For 10 films with (0001) faces that contain cobalt, the work function, net spin moment per atom and mean nearest-neighbour distance were calculated with PBE in the unnamed plane-wave code, and the results are collected below.

| crystal | crystal structure | film | work function (eV) | net moment per atom (μB) | mean nearest-neighbour distance (Å) |
|---|---|---|---|---|---|
| Co3W(0001) | P6_3/mmc | 8.2 Å | 5.09 | 0.3 | 2.45 |
| Co3Mo(0001) | P6_3/mmc | 8.2 Å | 5.02 | 0.4 | 2.46 |
| Co(0001) | hcp | 10.1 Å | 4.96 | 1.6 | 2.44 |
| Fe2Co5(0001) | – | 14 Å, Fe at the surface | 4.93 | 1.9 | 2.47 |
| Co5Ni2(0001) | – | 14 Å, Ni at the surface | 4.89 | 1.4 | 2.46 |
| TiCoO3(0001) | R-3 | 9.3 Å | 4.77 | 0.6 | 1.90 |
| Co5Ag2(0001) | – | 14 Å, Ag at the surface | 4.76 | 1.1 | 2.46 |
| Fe3CoPd(0001) | – | 8 Å, Pd at the surface | 4.41 | 2.1 | 2.44 |
| Fe3CoNi(0001) | – | 8 Å, Ni at the surface | 4.38 | 2.1 | 2.38 |
| Fe3Co2(0001) | R-3m | 8.2 Å | 4.33 | 2.3 | 2.37 |

- Of the crystals in the table, Fe3Co2(0001) has the largest net spin moment per atom, at 2.3 μB, while Co3W(0001) has the smallest, at 0.3 μB.
- Crystals with a larger work function tend to have a smaller net spin moment per atom.
- One exception is Co(0001), which has a larger work function than TiCoO3(0001) (4.96 eV against 4.77 eV) but a larger net spin moment per atom (1.6 μB against 0.6 μB).
- The comparison of Fe2Co5(0001) and Co5Ag2(0001) gives one more exception, because Fe2Co5(0001) has the larger work function (4.93 eV against 4.76 eV) and still a net spin moment per atom that is larger, namely 1.9 μB for Fe2Co5(0001) compared with 1.1 μB for Co5Ag2(0001).
- Averaged over the 4 crystals that contain iron, the net spin moment per atom comes to 2.1 μB. For the remaining crystals the mean is 0.9 μB.